For 10 films that contain lanthanum, the work function and density of states near the Fermi level given below were calculated with r2SCAN, using VASP 6.6.1. These calculations used structures relaxed in advance with PBEsol.

| crystal | crystal structure | film | work function (eV) | DOS within 0.2 eV of the Fermi level (states/eV per atom) |
|---|---|---|---|---|
| Ac3La2(110) | – | 10 Å, La at the surface | 3.0 | 1.7 |
| LaCu2Si2(100) | I4/mmm | 8.2 Å | 3.9 | 0.4 |
| LaPd3(111) | Cu3Au type | 4.8 Å | 3.2 | 0.3 |
| LaIrP(110) | I4_1md | 4.4 Å | 2.8 | 0.6 |
| LaCo2B2(100) | I4/mmm | 7.1 Å | 3.8 | 0.7 |
| LaH2(110) | fluorite | 7.9 Å | 1.6 | 0.3 |
| LaAu(010) | Cmcm | 22.7 Å | 2.7 | 0.8 |
| LaSb(110) | rock salt | 6.8 Å | 3.6 | 0.5 |
| La2ZnAu3(110) | – | 8 Å, Zn at the surface | 3.2 | 0.7 |
| LaAlGe(110) | – | 8 Å, Al at the surface | 3.6 | 0.5 |

The density of states near the Fermi level does not vary in any consistent way with the work function among these crystals.